Calculated electron affinity, ionisation energy and band gap for films with (010) faces

For 8 films with (010) faces, electron affinity, ionisation energy and band gap as calculated with HSE06@PBE using GPAW. Structures were relaxed beforehand with PBE.

| crystal | crystal structure | film | electron affinity (eV) | ionisation energy (eV) | band gap (eV) |
|---|---|---|---|---|---|
| Cs4RbF5(010) | C2/m | 4.3 Å | 0.8 | 7.015 | 6.2 |
| Mg3Zn3Se5S(010) | Cm | 6.2 Å | 3.3 | 6.614 | 3.3 |
| GaInAsP(010) | Cm | 8.2 Å | 3.7 | 5.556 | 1.9 |
| AlGa4P5(010) | Imm2 | 9.7 Å | 4.2 | 5.901 | 1.7 |
| Si3Ge(010) | Imm2 | 6.4 Å, H-capped | 3.5 | 5.033 | 1.5 |
| Ge4SnTe4S(010) | Cm | 4.2 Å | 3.7 | 5.039 | 1.3 |
| SiGe5(010) | Imm2 | 18.2 Å, H-capped | 3.6 | 4.660 | 1.0 |
| Ge2Sn2Te3Se(010) | Cm | 6.5 Å | 4.0 | 5.000 | 1.0 |

Where band gap is larger, ionisation energy is mostly higher as well. For GaInAsP(010) the band gap is larger than for AlGa4P5(010) (1.9 eV, 1.7 eV), but the ionisation energy is lower (5.556 eV, 5.901 eV).